# Crystals that contain titanium: calculated transverse speed of sound and elastic constant C12

The transverse speed of sound and elastic constant C12 of 7 crystals that contain titanium were determined by revPBE calculations in SIESTA 5.4.2 and are presented below.

| crystal | transverse speed of sound (km/s) | C12 (GPa) |
|---|---|---|
| TiNbC2 (P4/mmm) | 5.7 | 169.26 |
| TiRu (CsCl type) | 3.6 | 110.66 |
| TiMoN2 (P-3m1) | 5.4 | 169.75 |
| TiTaC2 (P4/mmm) | 4.7 | 178.82 |
| TiWC2 (P4/mmm) | 4.6 | 218.75 |
| TiC (rock salt) | 6.1 | 116.37 |
| ZrTiC2 (P4/mmm) | 5.4 | 125.48 |

A comparison of the elastic constant C12 with the transverse speed of sound yields no discernible pattern across this set. Of all entries, TiWC2 shows the highest elastic constant C12, 218.75 GPa, whereas the elastic constant C12 of TiRu, 110.66 GPa, is the lowest.